This table collects calculated Debye temperature, minimum optical phonon frequency and bulk modulus for 10 crystals that contain cadmium. The calculations were carried out in LAMMPS with Stillinger-Weber.

| crystal | elastic Debye temperature (K) | min. optical phonon at Γ (cm⁻¹) | bulk modulus (GPa) |
|---|---|---|---|
| ZnCd4HgS6 (Cm) | 296.1 | 71.0 | 64 |
| ZnCd4Se2S3 (Imm2) | 293.9 | 67.6 | 62 |
| ZnCdSe2 (P-4m2) | 261.2 | 105.5 | 59 |
| Cd6TeSe3S2 (Pm) | 260.0 | 59.3 | 54 |
| Cd4TeSe2S (Pm) | 247.4 | 66.5 | 52 |
| Zn3CdTe3S (Pmm2) | 239.6 | 59.7 | 66 |
| CdHg3TeS3 (P3m1) | 195.1 | 33.7 | 58 |
| Zn3CdHgTe5 (Cm) | 185.1 | 39.2 | 48 |
| Zn2CdHg3Te6 (P3m1) | 164.4 | 19.2 | 46 |
| ZnCdHg4Te6 (Cm) | 155.2 | 42.2 | 44 |

The minimum optical phonon frequency is highest for ZnCdSe2, at 105.5 cm⁻¹, and lowest for Zn2CdHg3Te6, at 19.2 cm⁻¹. In most cases a higher Debye temperature goes with a higher minimum optical phonon frequency. One exception concerns CdHg3TeS3 and ZnCdHg4Te6. The Debye temperature is higher for CdHg3TeS3 (195.1 K) than for ZnCdHg4Te6 (155.2 K), while the minimum optical phonon frequency of CdHg3TeS3, at 33.7 cm⁻¹, is lower than that of ZnCdHg4Te6, at 42.2 cm⁻¹. The mean minimum optical phonon frequency is 45.7 cm⁻¹ for the 7 crystals that contain tellurium and 81.4 cm⁻¹ for all the others.

The calculations say nothing about whether all these crystals can be made, and a number of them exist only on paper.